Crystals that contain cobalt: calculated density, mean nearest-neighbour distance and formation energy

The table below lists the calculated density, mean nearest-neighbour distance and formation energy of 19 crystals that contain cobalt. All values were obtained with SevenNet-l3i5 in SevenNet.

```
crystal,structure,density (g/cm³),mean nearest-neighbour distance (Å),formation energy (eV/atom)
CoNi3W8,Pm-3m,14.75,2.4907,0.66
CoNiPt,P3m1,13.27,2.5398,0.05
Co3Ru3WMo,Pm,11.96,2.5678,-0.07
TiTaCo6,P-6m2,10.18,2.5015,-0.27
Co2Ni2Cu3Pd,Pmm2,9.37,2.4870,0.02
MnCo,WC type,9.14,2.4219,-0.07
CoNi,R-3m,9.10,2.4735,-0.03
Fe2Co3Ag3,P4mm,8.99,2.5140,0.17
Co2NiCu,I4/mmm,8.98,2.4643,0.05
Fe2CoNi2,P4/m,8.63,2.4657,-0.09
Al4Co3Ni2Ru3,P2/m,7.91,2.4868,-0.40
CoNiAs2,P-3m1,7.85,2.4175,-0.29
YCo2Ni2B,C222,7.49,2.2443,-0.40
CoAgAs4,P2_1/c,7.04,2.3841,-0.08
MnCoB2,I-4m2,7.02,1.9607,-0.42
TiAlCo2,P4/mmm,6.42,2.5273,-0.60
VCoSi,half-Heusler,5.67,2.3589,-0.43
CoSi2,P6/mmm,5.56,2.3679,0.17
CoSi,P6_3/mmc,4.75,2.2384,0.06
```

The values of the mean nearest-neighbour distance span from 1.9607 Å, found for MnCoB2, to 2.5678 Å, found for Co3Ru3WMo. As a rule, though not without exceptions, a larger mean nearest-neighbour distance goes along with a higher density in this set. Compare TiAlCo2 with MnCo. The mean nearest-neighbour distance is larger for TiAlCo2 (2.5273 Å against 2.4219 Å), but the density of TiAlCo2 is lower (6.42 g/cm³ against 9.14 g/cm³). With an almost equal mean nearest-neighbour distance, 2.5398 Å for CoNiPt and 2.5273 Å for TiAlCo2, the two crystals still differ clearly in their density: 13.27 g/cm³ against 6.42 g/cm³.